## Calculated outward shift of the neighbours, maximum gap near the Fermi level and maximum shift of a host atom for point defects in crystals that contain nitrogen

This table holds calculated outward shift of the neighbours, maximum gap near the Fermi level and maximum shift of a host atom for 12 point defects in crystals that contain nitrogen. The method was r2SCAN, and the program VASP.

```
crystal     crystal structure                                                      defect  mean outward shift of neighbours (Å)  max. gap near the Fermi level (eV)  max. shift of a host atom (Å)
Al4In2P5N                  Cm            P-on-Al antisite (site 3 of 4), cell of 24 atoms                                -0.046                               0.288                           0.13
Sc3InN4                I4/mmm         N vacancy (next to 2 In and 4 Sc), cell of 31 atoms                                 0.018                               0.355                           0.19
Sc4InN5                  R-3m                   N vacancy (site 3 of 3), cell of 29 atoms                                 0.048                               0.554                           0.12
B2PN                    P-4m2                                 P vacancy, cell of 31 atoms                                -0.259                               0.947                           0.43
Sc5GaN6                  Amm2                   N vacancy (site 5 of 6), cell of 23 atoms                                 0.068                               1.063                           0.30
Si4GeSnN8                  Pm                   N vacancy (site 7 of 8), cell of 27 atoms                                 0.016                               1.359                           0.18
Al2Ga4InN7                R3m           Ga-on-Al antisite (site 1 of 2), cell of 42 atoms                                 0.054                               1.394                           0.06
Y2InN3                  P-3m1                          Y-on-In antisite, cell of 24 atoms                                 0.014                               1.418                           0.04
InAlN2                   P3m1         N vacancy (next to 1 Al and 3 In), cell of 35 atoms                                -0.065                               2.012                           0.24
Ga2B3N5                    Cm                  Ga vacancy (site 2 of 2), cell of 29 atoms                                 0.046                               2.374                           0.17
Si3Ge3N8                  P-6  Si-on-N antisite (next to 2 Ge and 1 Si), cell of 28 atoms                                 0.075                               2.529                           0.25
Li14P2N6O3                P-3                  Li vacancy (9-fold site), cell of 24 atoms                                -0.063                               4.303                           0.35
```

Of all entries, the P vacancy in B2PN has the largest maximum shift of a host atom (0.43 Å) and the Y-on-In antisite in Y2InN3 the smallest (0.04 Å). Within this set, the maximum shift of a host atom gives no clear indication of the outward shift of the neighbours. Averaged over the 6 crystals that contain indium, the maximum shift of a host atom is 0.13 Å, against 0.28 Å for the remaining crystals.